For 12 crystals that contain calcium, the density, mean nearest-neighbour distance and band gap given below were obtained from MS2 calculations performed with GPAW.

| crystal | structure | density (g/cm³) | mean nearest-neighbour distance (Å) | band gap (eV) |
|---|---|---|---|---|
| KCaF3 | cubic perovskite | 2.59 | 2.40 | 6.67 |
| NaCaF3 | cubic perovskite | 2.33 | 2.39 | 5.34 |
| CaO | rock salt | 3.35 | 2.40 | 4.05 |
| CaHfN2 | P4/nmm | 6.52 | 2.12 | 1.93 |
| CaTe | rock salt | 4.30 | 3.19 | 1.91 |
| Ca3SiO | Pm-3m | 2.62 | 2.55 | 0.34 |
| Ca2C | antifluorite | 2.48 | 2.72 | 0.33 |
| Ca3GeO | Pm-3m | 3.30 | 2.56 | 0.25 |
| CaP6 | Pm-3m | 1.87 | 2.32 | 0.00 |
| Ca2LiGe | F-43m | 2.73 | 3.16 | 0.00 |
| CaC6 | Pm-3m | 2.98 | 1.53 | 0.00 |
| CaB6 | Pm-3m | 2.47 | 1.86 | 0.00 |

The density of CaO (3.35 g/cm³) is close to that of Ca3GeO (3.30 g/cm³), whereas the band gap is clearly different, 4.05 eV against 0.25 eV. Within this set, the band gap does not vary in any consistent way with the density.